### Table of minimum direct gap and formation energy for crystals that contain silicon

Calculations with SCAN+rVV10 in VASP gave the minimum direct gap and formation energy of 6 crystals that contain silicon, which the table reports.

| crystal | structure | minimum direct gap (eV) | formation energy (eV/atom) |
|---|---|---|---|
| AlSiP | P3m1 | 2.30 | −0.437 |
| MgCu2SiSe3S | Cm | 1.46 | −0.669 |
| ScSiSe3 | P-31m | 1.43 | −1.186 |
| ScSiS3 | P-31m | 1.37 | −1.456 |
| ScSiTe3 | P-31m | 1.17 | −0.743 |
| SiSnPb2P4 | I-4 | 0.55 | 0.080 |

Within this table, knowing the minimum direct gap of a crystal does not indicate its formation energy. In the table, the formation energy of SiSnPb2P4 (0.080 eV/atom) is the highest, and that of ScSiS3 (−1.456 eV/atom) the lowest.